Below are the elastic constant C11, band gap and elastic constant C44 of 16 crystals of space group I4/m, obtained from PBEsol calculations in VASP.

| crystal | C11 (GPa) | band gap (eV) | C44 (GPa) |
|---|---|---|---|
| TaAg4 | 187 | 0.000 | 56.77 |
| Pt4Mo | 449 | 0.000 | 162.60 |
| Ni4W | 373 | 0.000 | 156.79 |
| Ga2Te5 | 50 | 0.734 | 17.79 |
| YIn4N5 | 304 | 0.576 | 113.28 |
| ScAu4 | 203 | 0.000 | 74.05 |
| Sc4InN5 | 380 | 0.898 | 153.91 |
| Sc4GaN5 | 381 | 0.482 | 160.35 |
| B2Te5 | 61 | 0.582 | 20.87 |
| Sc4AlN5 | 429 | 0.163 | 175.85 |
| ScAg4 | 153 | 0.000 | 69.83 |
| Ni4Re | 404 | 0.000 | 178.70 |
| Ni4Mo | 356 | 0.000 | 144.84 |
| Cs5Br4Cl | 27 | 4.364 | 3.13 |
| YSc4N5 | 406 | 0.000 | 153.25 |
| NbNi4 | 316 | 0.000 | 118.39 |

The lowest elastic constant C44, 3.13 GPa, belongs to Cs5Br4Cl, and the highest, 178.70 GPa, to Ni4Re. Crystals with a higher elastic constant C11 tend to have a higher elastic constant C44 as well. Pt4Mo is an exception: its elastic constant C11 is higher than that of Ni4Re (449 GPa against 404 GPa), yet its elastic constant C44 is lower (162.60 GPa against 178.70 GPa). A further exception is YSc4N5, which has a higher elastic constant C11 than Ni4W (406 GPa against 373 GPa) but a lower elastic constant C44 (153.25 GPa against 156.79 GPa). The 5 crystals that contain nitrogen have a mean elastic constant C44 of 151.33 GPa, the others one of 91.25 GPa.